The values in the following table are the mean nearest-neighbour distance and band gap of 7 sheets that contain sulfur. I obtained them from rSCAN calculations carried out in VASP.

| crystal | mean nearest-neighbour distance (Å) | band gap (eV) |
|---|---|---|
| WMoSe2S2 | 2.4435 | 1.68 |
| InS | 2.5253 | 2.31 |
| SnS2 | 2.5722 | 1.97 |
| SnSeS | 2.6240 | 1.20 |
| BiSbS3 | 2.7378 | 1.08 |
| InSbTe2S | 2.8515 | 0.75 |
| InBiTe2S | 2.8790 | 0.82 |

I see a general tendency for the mean nearest-neighbour distance to be smaller in crystals whose band gap is larger. The mean nearest-neighbour distance of InS is larger than that of WMoSe2S2 (2.5253 Å against 2.4435 Å), even though InS has the larger band gap (2.31 eV against 1.68 eV). The largest band gap in the table belongs to InS (2.31 eV), the smallest to InSbTe2S (0.75 eV).